Calculated mean nearest-neighbour distance and minimum direct gap of crystals of space group P6_3/mmc

The following table gives the mean nearest-neighbour distance and minimum direct gap of 14 crystals of space group P6_3/mmc. Every value in it was calculated with LDA in SIESTA.

```
crystal  mean nearest-neighbour distance (Å)  minimum direct gap (eV)
CO2                                     1.36                     4.80
RbMgBO3                                 1.73                     4.26
KMgBO3                                  1.71                     4.23
CaCN2                                   1.54                     3.48
AlCuO2                                  1.85                     2.60
GeO2                                    1.72                     2.40
NaYO2                                   2.14                     1.98
MoS2                                    2.39                     1.76
GaS                                     2.33                     1.72
MgAgBO3                                 1.69                     1.55
ZnS                                     2.24                     1.30
PbTe                                    3.12                     0.98
InSe                                    2.64                     0.21
Na3As                                   2.89                     0.18
```

On the whole, crystals with a larger mean nearest-neighbour distance have a smaller minimum direct gap, though the rule is not strict. Not every pair fits. For AlCuO2 and MgAgBO3 the mean nearest-neighbour distance is 1.85 Å and 1.69 Å, the minimum direct gap 2.60 eV and 1.55 eV, so AlCuO2 has the larger minimum direct gap in spite of its larger mean nearest-neighbour distance. A near match in mean nearest-neighbour distance, 1.71 Å for KMgBO3 and 1.69 Å for MgAgBO3, does not carry over to the minimum direct gap, which is 4.23 eV and 1.55 eV.